The table lists the density of states near the Fermi level and work function of 20 films that contain zirconium, calculated with HSE06 in the unnamed plane-wave code. All structures had previously been relaxed with r2SCAN.

| crystal | crystal structure | film | DOS within 0.2 eV of the Fermi level (states/eV per atom) | work function (eV) |
|---|---|---|---|---|
| Zr2WSi2(100) | P4/mbm | 13.3 Å | 0.54 | 3.931 |
| Zr2TaGe2(100) | P4/mbm | 6.9 Å | 0.62 | 3.781 |
| Zr3AlIn2(110) | P4/mmm | 6.5 Å | 0.80 | 3.898 |
| Zr2S(11-20) | CdI2 type | 3.5 Å | 1.07 | 3.647 |
| Zr3NbC2N2(11-20) | R-3m | 8.1 Å | 0.27 | 2.831 |
| Zr2Sb(100) | I4/mmm | 6.1 Å | 1.03 | 3.490 |
| ZrPd7As2(100) | I4/mmm | 6.1 Å | 0.47 | 4.361 |
| Zr3O2(10-11) | R-3c | 11.5 Å | 0.36 | 2.811 |
| ZrHfSn(10-10) | P-62m | 6.7 Å | 0.85 | 3.931 |
| ZrAg5(110) | P4/mmm | 6.2 Å | 0.38 | 4.005 |
| Zr6GeBi2(10-10) | P-62m | 19.8 Å | 0.46 | 3.750 |
| YZrN2(11-20) | R-3m | 13.2 Å | 0.29 | 2.128 |
| Zr6ZnSb2(10-10) | P-62m | 6.6 Å | 0.99 | 3.549 |
| Zr3Ti3SiGe2(10-10) | P-62m | 18.2 Å | 0.49 | 3.461 |
| Zr4AgAu(110) | P4/mmm | 4.6 Å | 0.95 | 4.013 |
| ZrB2(10-11) | P6/mmm | 8.6 Å | 0.16 | 4.221 |
| ZrO(10-11) | P-62m | 10.4 Å | 0.14 | 3.097 |
| ZrNi2Si2(100) | I4/mmm | 9.3 Å | 0.45 | 4.572 |
| ZrCoBC(100) | P4/nmm | 6.7 Å | 0.31 | 4.210 |
| Zr2TaSiC4(11-20) | P3m1 | 5.1 Å | 0.23 | 3.449 |

Knowing the density of states near the Fermi level of a crystal here says little about its work function. Of the crystals in the table, ZrNi2Si2(100) has the largest work function, at 4.572 eV, and YZrN2(11-20) has the smallest work function, at 2.128 eV.